# Calculated volume per atom, lattice parameter c and maximum zone-centre phonon frequency without LO shift of crystals of the WC type

The values below are calculated, not measured. They give the volume per atom, lattice parameter c and maximum zone-centre phonon frequency without LO shift of 9 crystals of the WC type, from SevenNet-l3i5 runs in SevenNet 0.13.0.

```
crystal,volume per atom (Å³),c (Å),"max. phonon at Γ, no LO shift (cm⁻¹)"
CrN,8.09,2.597,374
NbN,11.11,2.898,540
MoC,10.49,2.832,506
CuRu,13.37,4.356,201
MoP,14.60,3.195,370
TaN,10.96,2.901,503
WN,10.39,2.909,260
CoAg,14.59,4.582,238
VN,8.63,2.649,486
```

The maximum zone-centre phonon frequency without LO shift is highest for NbN (540 cm⁻¹) and lowest for CuRu (201 cm⁻¹). The lattice parameter c and the maximum zone-centre phonon frequency without LO shift tend to move in opposite ways. A larger lattice parameter c usually comes with a lower maximum zone-centre phonon frequency without LO shift. Among the departures from this tendency is NbN. Its lattice parameter c of 2.898 Å exceeds the 2.597 Å of CrN, whereas its maximum zone-centre phonon frequency without LO shift (540 cm⁻¹) is higher than the 374 cm⁻¹ found for CrN. Going down a group changes one element in VN 486 cm⁻¹, NbN 540 cm⁻¹, TaN 503 cm⁻¹. The maximum zone-centre phonon frequency without LO shift does not simply rise or fall. The lattice parameter c is almost equal for TaN (2.901 Å) and WN (2.909 Å). The maximum zone-centre phonon frequency without LO shift is not: 503 cm⁻¹ for TaN, 260 cm⁻¹ for WN.